### Maximum atomic spin moment and maximum gap near the Fermi level of point defects in crystals that contain sulfur

We calculated the maximum atomic spin moment and maximum gap near the Fermi level of 10 point defects in crystals that contain sulfur with SCAN, using VASP, and list them in the table. All structures had been relaxed with PBEsol before the properties were calculated with a different method.

| crystal | crystal structure | defect | max. spin moment of an atom (μB) | max. gap near the Fermi level (eV) |
|---|---|---|---|---|
| Be3CdSe3S | R3m | Cd vacancy, cell of 31 atoms | 0.31 | 2.65 |
| MnCr2S4 | spinel | Cr-on-Mn antisite, cell of 28 atoms | 4.16 | 0.21 |
| Al2CS | P3m1 | Sn-doped, cell of 36 atoms | 0.22 | 1.06 |
| AlGaIn2S6 | R3 | Cd-doped, cell of 30 atoms | 0.09 | 1.35 |
| K3NaS2O8 | P-3m1 | H interstitial, cell of 29 atoms | 0.32 | 2.01 |
| SnPS3 | – | 25% Tl, sheet | 0.22 | 1.55 |
| MoTeS | – | 14.3% P, sheet | 0.18 | 0.72 |
| Ga4Se3S | – | Cd-doped, sheet, cell of 32 atoms | 0.13 | 1.79 |
| Bi2SO2 | I4/mmm | N-doped, cell of 25 atoms | 0.14 | 1.13 |
| NbCu3Se2S2 | Cmm2 | Nb vacancy, cell of 31 atoms | 0.15 | 0.95 |

The maximum gap near the Fermi level does not follow the maximum atomic spin moment in any clear way here. The largest maximum gap near the Fermi level belongs to the Cd vacancy in Be3CdSe3S (2.65 eV) and the smallest to the Cr-on-Mn antisite in MnCr2S4 (0.21 eV).